# Density of states near the Fermi level and maximum atomic spin moment of point defects in crystals that contain chromium from calculation

For 15 point defects in crystals that contain chromium, the density of states near the Fermi level and maximum atomic spin moment were calculated with r2SCAN using the unnamed plane-wave code and are given below. The crystal structures were relaxed beforehand with PBEsol.

| crystal | crystal structure | defect | DOS within 0.4 eV of the Fermi level (states/eV per atom) | max. spin moment of an atom (μB) |
|---|---|---|---|---|
| ThCr2Si2 | I4/mmm | Hf-doped, cell of 25 atoms | 0.487 | 2.7 |
| CrW2MoN4 | Cm | C-doped, cell of 24 atoms | 0.451 | 2.0 |
| Cr2FeS4 | spinel | Ti-doped, cell of 28 atoms | 0.429 | 3.0 |
| ZrTi3CrN5 | I4mm | 16.7% Sn | 0.428 | 2.4 |
| Cr2CuS4 | spinel | Cu-on-Cr antisite, cell of 28 atoms | 0.377 | 2.6 |
| CrNiSe2 | P-3m1 | S-doped, cell of 36 atoms | 0.328 | 3.0 |
| CrMo3N4 | P-3m1 | Cr vacancy, cell of 31 atoms | 0.321 | 2.3 |
| Hf2CrCN2 | P3m1 | Cr-on-Hf antisite (next to 3 C and 3 N), cell of 24 atoms | 0.308 | 2.3 |
| CrAu7 | Fm-3m | Au-on-Cr antisite, cell of 32 atoms | 0.296 | 3.8 |
| Cr5P4I4 | P3m1 | I-on-Cr antisite (site 3 of 3), cell of 26 atoms | 0.279 | 3.3 |
| Zr4CrN5 | Immm | Zr vacancy (site 1 of 2), cell of 29 atoms | 0.239 | 2.6 |
| MnCrO4 | Cmmm | Mn vacancy, cell of 23 atoms | 0.227 | 2.3 |
| V3CrO8 | Cmmm | Sc-doped, cell of 24 atoms | 0.214 | 2.1 |
| Cr2GaAuO4 | C2/m | 25% Rh, −1% biaxial strain in the (001) plane | 0.115 | 2.4 |
| Mg6ZnCrO8 | P4/mmm | Li interstitial, cell of 33 atoms | 0.077 | 3.0 |

In this set, C-doped CrW2MoN4 has the smallest maximum atomic spin moment, 2.0 μB, and the Au-on-Cr antisite in CrAu7 the largest, 3.8 μB. No clear link between the maximum atomic spin moment and the density of states near the Fermi level is apparent in these data. The 5 crystals that contain nitrogen have a mean maximum atomic spin moment of 2.3 μB. For the others, the mean is 2.8 μB.